For 8 crystals of two elements I calculated the maximum atomic spin moments with LDA, using FLEUR MaX-R8.1. The results are in the table. The crystal structures had been relaxed with PBEsol before these calculations. Unlike the other columns, the mean atomic mass came from the formula alone.

```
crystal   structure  max. spin moment of an atom (μB)  mean atomic mass (u)
GdSn3    Cu3Au type                             6.799                   128
HoN       rock salt                             3.862                    89
CrSe      NiAs type                             2.744                    65
TmMg3    Cu3Au type                             1.242                    60
MnSe2          Pa-3                             1.076                    71
ZrV       CsCl type                             0.623                    71
CrB2         P6/mmm                             0.276                    25
TiCo3    Cu3Au type                             0.000                    56
```

There was a general tendency for a higher mean atomic mass to go with a larger maximum atomic spin moment. ZrV and TmMg3 did not fit this. The mean atomic mass of ZrV was higher (71 u against 60 u), but its maximum atomic spin moment was smaller, 0.623 μB against 1.242 μB. In terms of maximum atomic spin moment, GdSn3 was at the top with 6.799 μB and TiCo3 at the bottom with 0.000 μB.